The values in the table are not measured but calculated: mean nearest-neighbour distance, maximum atomic spin moment and density for 16 crystals that contain nickel, obtained with PBEsol in VASP. Unlike the other columns, the mean atomic mass comes straight from the formula and not from the calculations.

| crystal | mean atomic mass (u) | mean nearest-neighbour distance (Å) | max. spin moment of an atom (μB) | density (g/cm³) |
|---|---|---|---|---|
| Ni2ReSn (Heusler) | 105.6 | 2.61 | 0.8 | 12.87 |
| Fe11NiPt4 (Pmmm) | 90.8 | 2.57 | 2.7 | 12.25 |
| Nb3NiSe6 (P6_322) | 81.1 | 2.49 | 0.5 | 7.18 |
| Fe5Co3NiPt (Amm2) | 71.0 | 2.47 | 2.6 | 10.41 |
| Ni3Pd (Pmmn) | 70.6 | 2.47 | 0.7 | 10.17 |
| Co6NiPd (Pmn2_1) | 64.8 | 2.44 | 1.7 | 9.81 |
| Mn2Co2Ni3Pd (Pmm2) | 63.8 | 2.46 | 3.2 | 9.41 |
| Mn2Fe2Ni3Pd (P4mm) | 63.0 | 2.50 | 3.4 | 8.80 |
| Co6NiCu (Pm) | 59.5 | 2.43 | 1.6 | 9.42 |
| Ni7Cu (Fm-3m) | 59.3 | 2.46 | 0.6 | 9.40 |
| Ta2NiO6 (Cmmm) | 57.4 | 1.95 | 1.5 | 8.51 |
| Fe2CoNi (Cmcm) | 57.3 | 2.39 | 2.6 | 8.71 |
| Fe7CoNi6 (P4/mmm) | 57.3 | 2.46 | 2.5 | 8.87 |
| La2TiNiO6 (Fm-3m) | 48.0 | 2.08 | 1.5 | 6.87 |
| Fe2NiB (I-4) | 45.3 | 2.09 | 1.9 | 8.23 |
| YInNi2O6 (R3) | 41.7 | 1.97 | 0.4 | 6.70 |

In this set, no crystal has a mean nearest-neighbour distance above that of Ni2ReSn (2.61 Å), and none has one below that of Ta2NiO6 (1.95 Å). As a rule, the mean atomic mass and the mean nearest-neighbour distance rise together here, although the rule need not hold for every pair.

Check Co6NiCu and Fe7CoNi6 for yourself. Co6NiCu has the higher mean atomic mass (59.5 u, against 57.3 u for Fe7CoNi6), yet its mean nearest-neighbour distance (2.43 Å) is smaller than that of Fe7CoNi6 (2.46 Å). We see the same departure from the trend for Ta2NiO6 and Fe2NiB. Although Ta2NiO6 has a higher mean atomic mass than Fe2NiB (57.4 u versus 45.3 u), its mean nearest-neighbour distance (1.95 Å) is smaller than that of Fe2NiB (2.09 Å). The mean atomic mass is 57.4 u for Ta2NiO6 and 57.3 u for Fe7CoNi6, nearly the same. The mean nearest-neighbour distance, however, is 1.95 Å for the first and 2.46 Å for the second.